### Band gap, electron affinity and ionisation energy computed for films that contain germanium

For 10 films that contain germanium we compute the band gap, electron affinity and ionisation energy with r2SCAN+D3(BJ)-ATM, using the unnamed plane-wave code, and collect the results in the table below.

| crystal | crystal structure | film | band gap (eV) | electron affinity (eV) | ionisation energy (eV) |
|---|---|---|---|---|---|
| Si2GeSnC2(11-20) | P3m1 | 7.1 Å | 0.32 | 4.2 | 4.6 |
| SiGe4Sn(11-20) | P3m1 | 8.3 Å, H-capped | 1.33 | 3.3 | 4.6 |
| MgGeN2(100) | Pna2_1 | 5.5 Å | 1.87 | 3.2 | 5.1 |
| Cu2GeS3(010) | Cc | 17.0 Å | 0.70 | 4.4 | 5.1 |
| CdGeAs2(110) | I-42d | 12.6 Å | 0.86 | 4.4 | 5.2 |
| SiGeN2O(001) | P2_1 | 19.2 Å | 3.28 | 3.4 | 6.7 |
| ThGeO4(001) | I4_1/a | 14.3 Å | 4.55 | 2.5 | 7.0 |
| Al2SiGeO7(010) | Cm | 7.8 Å | 3.67 | 4.0 | 7.7 |
| GeO2(110) | rutile | 6.3 Å | 2.64 | 5.8 | 8.5 |
| SiGeO4(010) | P2_1/c | 10.9 Å | 3.83 | 5.0 | 8.8 |

A higher ionisation energy tends to go with a larger band gap in this table. Compare Cu2GeS3(010) with SiGe4Sn(11-20). The ionisation energy of Cu2GeS3(010) is higher (5.1 eV against 4.6 eV), while its band gap is smaller (0.70 eV against 1.33 eV). Likewise, GeO2(110) reaches a higher ionisation energy than ThGeO4(001) (8.5 eV versus 7.0 eV) and still has a smaller band gap, with 2.64 eV against 4.55 eV. The mean ionisation energy is 7.7 eV among the 5 crystals that contain oxygen and 4.9 eV among the others.